### The ionisation energy, electron affinity and minimum direct gap of films with (110) faces

The table below lists the ionisation energy, electron affinity and minimum direct gap of 14 films with (110) faces, as calculated with PW91 in GPAW 26.7.0. Prior to these calculations, PBEsol had been used to relax the crystal structures.

```
crystal        crystal structure                     film  ionisation energy (eV)  electron affinity (eV)  minimum direct gap (eV)
HfTiO4(110)               I4_1md                    7.1 Å                   7.691                   5.233                      2.5
BiVO4(110)              I4_1/amd                    7.7 Å                   7.428                   5.314                      2.1
BN(110)              zinc blende                    7.7 Å                   6.647                   4.155                      3.1
CdS(110)             zinc blende                    6.2 Å                   5.897                   4.139                      1.8
BeTe(110)                      –  12 Å, Te at the surface                   5.279                   3.596                      2.2
CdTe(110)            zinc blende                   13.8 Å                   5.277                   4.038                      1.2
InP(110)                       –    8 Å, P at the surface                   5.258                   3.966                      1.3
Be3Te2Se(110)                  –  12 Å, Se at the surface                   5.246                   3.571                      2.1
Be3Te2S(110)                   –   12 Å, S at the surface                   5.133                   3.539                      1.9
In2AsP(110)                    –   8 Å, As at the surface                   4.944                   3.829                      1.1
InAlSb2(110)               I-42d                    9.0 Å                   4.775                   3.972                      1.2
Be3Te2O(110)                   –   12 Å, O at the surface                   4.582                   3.898                      0.7
Pb2SeS(110)               P4/mmm                   12.0 Å                   4.392                   3.450                      0.9
K3Sb(110)                  Fm-3m                   11.9 Å                   2.661                   2.254                      0.4
```

The ionisation energy ranged from 2.661 eV for K3Sb(110) to 7.691 eV for HfTiO4(110). The ionisation energy and the minimum direct gap generally rose together: a higher ionisation energy mostly went with a larger minimum direct gap. One exception was CdTe(110), whose ionisation energy of 5.277 eV was higher than the 5.133 eV of Be3Te2S(110), while its minimum direct gap, 1.2 eV, was smaller than that of Be3Te2S(110), 1.9 eV.